The effective hole mass, band gap and effective electron mass of selected single layers that contain selenium, as calculated

The data set covers 11 single layers that contain selenium. For each of them the effective hole mass, band gap and effective electron mass were calculated in GPAW with r2SCAN+D3(BJ), and the results are listed in the table.

| crystal | hole mass (mₑ) | band gap (eV) | electron mass (mₑ) |
|---|---|---|---|
| Ga2In2Se3S | 3.69 | 2.22 | 0.179 |
| GaSb3Te2SeS3 | 0.75 | 0.71 | 0.371 |
| W2TeSe2S | 0.48 | 1.58 | 0.433 |
| W4Se7S | 0.42 | 1.71 | 0.343 |
| ZrSn3Se8 | 0.41 | 0.56 | 0.313 |
| SnSe2 | 0.37 | 1.13 | 0.323 |
| HfPtSe2S2 | 0.35 | 0.81 | 0.396 |
| Hf3SeS5 | 0.26 | 1.51 | 0.438 |
| Al2TeSe | 0.25 | 1.99 | 0.440 |
| Zr2HfSe6 | 0.20 | 0.89 | 0.397 |
| HfSe2 | 0.20 | 0.97 | 0.361 |

Of all entries, Ga2In2Se3S has the largest band gap, at 2.22 eV, while ZrSn3Se8 has the smallest band gap, at 0.56 eV. There is no evident connection between the effective hole mass and the band gap of the crystals listed here.